This log entry collects the substitution energy and density of states near the Fermi level of 12 germanium-doped crystals, calculated at the r2SCAN level in VASP.

| crystal | crystal structure | defect | substitution energy (eV) | DOS within 0.4 eV of the Fermi level (states/eV per atom) |
|---|---|---|---|---|
| Ru4AsP | P4mm | Ge-doped, cell of 24 atoms | 0.081 | 0.951 |
| Li2Si | R-3m | Ge-doped, cell of 24 atoms | −0.370 | 0.181 |
| Al8Mo3 | C2/m | Ge-doped, cell of 33 atoms | 0.860 | 0.189 |
| HfSi2 | Cmcm | Ge-doped, cell of 30 atoms | 0.142 | 0.229 |
| InAs | rock salt | Ge-doped, cell of 32 atoms | 0.823 | 0.514 |
| NbSiAs | P4/nmm | Ge-doped, cell of 24 atoms | 0.442 | 0.226 |
| TiPt3Si4 | Pm | Ge-doped, cell of 32 atoms | 0.269 | 0.440 |
| Al4NiCu | P3m1 | Ge-doped, cell of 24 atoms | 0.672 | 0.351 |
| ZrAl3 | I4/mmm | Ge-doped, cell of 32 atoms | 0.262 | 0.259 |
| TiAlCu2 | Heusler | Ge-doped, cell of 32 atoms | 0.893 | 0.437 |
| HfTiN2 | Pmmn | Ge-doped, cell of 32 atoms | 5.872 | 0.322 |
| CoNi3Si2 | Pmc2_1 | Ge-doped, cell of 24 atoms | 0.922 | 0.499 |

Knowing the substitution energy of a crystal here says little about its density of states near the Fermi level. Neutral defects throughout, and the energies assume atoms are exchanged with the pure elements.